For 9 crystals that contain copper we have calculated the shear modulus and mean nearest-neighbour distance with MACE-MPA-0, using MACE, and the results are collected in the following table. The mean atomic mass in the table is not a result of the calculations but follows directly from the formula.

```
crystal,structure,shear modulus (GPa),mean nearest-neighbour distance (Å),mean atomic mass (u)
Cu2HgSnSe3S,Cm,17.83,2.42,89.4
Ti2CuIr,P4/mmm,29.82,2.67,87.9
Cu2AgAuSn2,P4/mmm,17.36,2.73,111.6
Co2NiCu,R3m,87.00,2.47,60.0
LiCuO,Cmme,14.56,1.85,28.8
Al8Cu2PtRh,C222,49.11,2.57,53.4
Zn7CuO8,Amm2,35.05,1.99,40.6
Fe3Cu5,Pmm2,47.98,2.53,60.7
InCu6Sn,P4/mmm,39.17,2.73,76.9
```

Of the crystals in the table, Co2NiCu has the highest shear modulus, 87.00 GPa, and LiCuO the lowest, 14.56 GPa. The shear modulus does not appear to follow the mean atomic mass in any clear way across this table. Compare Co2NiCu with Fe3Cu5: their mean atomic mass is almost the same, 60.0 u against 60.7 u, while their shear modulus stands well apart, 87.00 GPa against 47.98 GPa.